### A look at crystals with the half-Heusler structure through their density, lattice parameter a and minimum direct gap

For 6 crystals with the half-Heusler structure, we calculated the density, lattice parameter a and minimum direct gap with PW91, using VASP. The results are collected in the table that follows.

```
crystal	density (g/cm³)	a (Å)	minimum direct gap (eV)
ZrPtGe	9.93	6.22	1.71
HfPtGe	12.53	6.18	1.06
KNaO	2.29	6.10	1.98
TiNiSn	7.09	5.95	1.13
KLiO	2.06	5.85	2.60
TiNiGe	6.53	5.67	1.31
```

As a rule of thumb, the density runs against the minimum direct gap here. A crystal whose minimum direct gap is larger mostly has a density that is lower. One exception is ZrPtGe. Its minimum direct gap of 1.71 eV is larger than the 1.13 eV of TiNiSn, but its density, at 9.93 g/cm³, is higher than that of TiNiSn, at 7.09 g/cm³. On average, the minimum direct gap is 1.36 eV for the 3 crystals that contain germanium and 1.90 eV for the remaining ones. Volumes calculated with PW91 tend to be a little larger than measured ones, so the densities come out a little low.